This table holds calculated values of degree of spin polarisation near the Fermi level and density of states near the Fermi level for 10 crystals of two elements. The calculations used WC and were run in FLEUR. The crystal structures had been relaxed with PBE before these calculations. The mean atomic mass listed here is derived from the formula rather than calculated.

| crystal | degree of spin polarisation (%) | mean atomic mass (u) | DOS within 0.2 eV of the Fermi level (states/eV per atom) |
|---|---|---|---|
| ZrFe2 (cubic Laves) | 13.86 | 68 | 0.8 |
| Mg7Mn (Fm-3m) | 38.41 | 28 | 0.7 |
| MnAl (P4/mmm) | 39.24 | 41 | 0.5 |
| CoSi (CsCl type) | 55.42 | 44 | 0.9 |
| Fe3Ge (Cu3Au type) | 59.06 | 60 | 0.8 |
| CoCu2 (I4/mmm) | 62.09 | 62 | 0.8 |
| VPd3 (I4/mmm) | 66.58 | 93 | 1.0 |
| Co2Cu (I4/mmm) | 66.60 | 60 | 1.0 |
| CoAg (CsCl type) | 73.42 | 83 | 1.3 |
| FeNi7 (Fm-3m) | 75.03 | 58 | 1.2 |

Crystals with a higher degree of spin polarisation near the Fermi level mostly have a higher density of states near the Fermi level as well. MnAl and ZrFe2 go against this tendency. MnAl has the higher degree of spin polarisation near the Fermi level (39.24 % against 13.86 %), yet its density of states near the Fermi level, 0.5 states/eV per atom, is lower than that of ZrFe2, 0.8 states/eV per atom.

CoCu2 and CoSi do not follow the tendency either. CoCu2 reaches the higher degree of spin polarisation near the Fermi level of the two (62.09 % against 55.42 %), yet its density of states near the Fermi level (0.8 states/eV per atom) is lower than that of CoSi (0.9 states/eV per atom). Of all entries, FeNi7 has the highest degree of spin polarisation near the Fermi level, 75.03 %, and ZrFe2 the lowest, 13.86 %.